### Results for crystals that contain nitrogen: mean nearest-neighbour distance and density of states near the Fermi level

We calculate the mean nearest-neighbour distance and density of states near the Fermi level of 7 crystals that contain nitrogen with PBE, using VASP 6.6.1, and collect the results in the table below.

```
crystal    structure  mean nearest-neighbour distance (Å)  DOS within 0.2 eV of the Fermi level (states/eV per atom)
Zr4Mo2BN       P-3m1                               2.4787                                                        0.9
ZrTiInN        P-6m2                               2.3967                                                        0.5
Ta3WC2N2          Cm                               2.2184                                                        0.4
TiTaCN          P3m1                               2.2114                                                        0.8
HfWN            P3m1                               2.1731                                                        0.3
Nb3SiC2N2      P-6m2                               2.1399                                                        0.3
Mn2GaCoN      P4/mmm                               2.0385                                                        0.9
```

We find no clear connection between the density of states near the Fermi level and the mean nearest-neighbour distance here.